The following table contains the density, mean nearest-neighbour distance, maximum zone-centre phonon frequency without LO shift and bulk modulus of 15 crystals that contain vanadium. None of the values are measured. They were obtained from calculations with PBEsol in the unnamed plane-wave code.

```
crystal            density (g/cm³)  mean nearest-neighbour distance (Å)  max. phonon at Γ, no LO shift (cm⁻¹)  bulk modulus (GPa)
RbV2O5 (Pmmn)                3.611                                1.870                               1019.93               43.43
VSnO4 (Pmn2_1)               5.335                                1.929                                723.81               67.86
K2TaVO6 (Fm-3m)              5.769                                2.070                                866.89              195.16
Ti2NbVN4 (Cmmm)              6.533                                2.087                                604.55              316.65
VWN2 (P-3m1)                11.858                                2.089                                637.37              380.78
Ta3V2N5 (P-6m2)             12.115                                2.144                                656.05              352.88
Ta2NbVC4 (P4/mmm)           10.926                                2.191                                656.95              329.77
VAgS3 (R3c)                  4.747                                2.250                                419.25               76.01
V3Cu (Pm-3n)                 7.150                                2.393                                288.17              198.03
TiVSi (P4/nmm)               5.023                                2.456                                438.88              161.38
V2Ru3Ge2 (R3m)               9.153                                2.473                                278.31              231.37
V8Au (I4/mmm)                8.349                                2.521                                341.88              202.39
V8Cr (I4/mmm)                6.665                                2.525                                266.25              204.65
VMoSi4 (Cmmm)                5.551                                2.561                                426.54              202.04
V7Pt (Im-3m)                 8.758                                2.571                                309.57              221.39
```

In this set, RbV2O5 stands at the top in maximum zone-centre phonon frequency without LO shift, with 1019.93 cm⁻¹, and V8Cr at the bottom, with 266.25 cm⁻¹. A higher maximum zone-centre phonon frequency without LO shift usually goes together with a smaller mean nearest-neighbour distance in this table.

Not every pair follows this rule. With 426.54 cm⁻¹ against 288.17 cm⁻¹, VMoSi4 has a higher maximum zone-centre phonon frequency without LO shift than V3Cu, but its mean nearest-neighbour distance is larger: 2.561 Å compared with 2.393 Å. The 3 crystals that contain oxygen have a mean maximum zone-centre phonon frequency without LO shift of 870.21 cm⁻¹, compared with 443.65 cm⁻¹ for the others.